The table lists the volume per atom and density of 15 crystals of two elements, calculated with PBEsol in VASP 6.6.1. The mean atomic mass is computed from the formula and is not an output of the calculations.

```
crystal  structure  volume per atom (Å³)  density (g/cm³)  mean atomic mass (u)
Zr2O        rutile                 15.61             7.04                    66
YbGe2       P6/mmm                 20.83             8.46                   106
PbC2        I4/mmm                 18.21             7.03                    77
HgTe      P6_3/mmc                 33.98             8.02                   164
AlCo     rock salt                 13.26             5.38                    43
YSi2        P6/mmm                 18.61             4.32                    48
PtPb     NiAs type                 22.09            15.12                   201
LaGe          Cmcm                 26.00             6.75                   106
TaRu        P4/mmm                 15.49            15.12                   141
RuMo       WC type                 14.32            11.42                    99
TiB           Pnma                 10.40             4.68                    29
CoO            R3m                 10.50             5.92                    37
Ti3Sn     P6_3/mmc                 17.34             6.28                    66
WSb      NiAs type                 21.13            12.01                   153
TaSi     CsCl type                 15.28            11.36                   105
```

The largest and smallest values of volume per atom are found for HgTe (33.98 Å³) and TiB (10.40 Å³) respectively. In general, a higher mean atomic mass goes with a larger volume per atom in this table. Compare TaSi and YSi2: the mean atomic mass is 105 u for TaSi and 48 u for YSi2, so TaSi has the higher mean atomic mass. Its volume per atom is nevertheless smaller, at 15.28 Å³ against 18.61 Å³. TaRu and PbC2 also run against the tendency. The mean atomic mass of TaRu is higher, at 141 u compared with 77 u, but its volume per atom, 15.49 Å³, is smaller than that of PbC2 (18.21 Å³). The mean atomic mass is almost equal for LaGe and TaSi, at 106 u and 105 u. Their volume per atom differs clearly, with 26.00 Å³ against 15.28 Å³.